We calculate the band gaps of 7 crystals that contain oxygen with r2SCAN in Quantum ESPRESSO, and the following table reports the results. The crystal structures used here come from an earlier relaxation with PBEsol. The calculations do not produce the mean atomic mass. We obtain it from the formula.

```
crystal    structure  mean atomic mass (u)  band gap (eV)
YTaO4           P2_1                    56          3.224
BaCoO3      P6_3/mmc                    49          0.000
MgZn2CdO4       P3m1                    41          0.828
ZrO2          Pca2_1                    41          4.471
ZrTiO4         I-4m2                    34          2.789
SiO2        P4_32_12                    20          6.103
BeO        rock salt                    13          9.316
```

On the whole, the mean atomic mass falls as the band gap rises, although the trend admits exceptions. YTaO4 and MgZn2CdO4 depart from the trend. With a band gap of 3.224 eV, YTaO4 exceeds MgZn2CdO4 (0.828 eV), yet the mean atomic mass of YTaO4, 56 u, is higher than that of MgZn2CdO4, 41 u. For the band gap, BeO marks the upper end of the table at 9.316 eV, and BaCoO3 marks the lower end at 0.000 eV.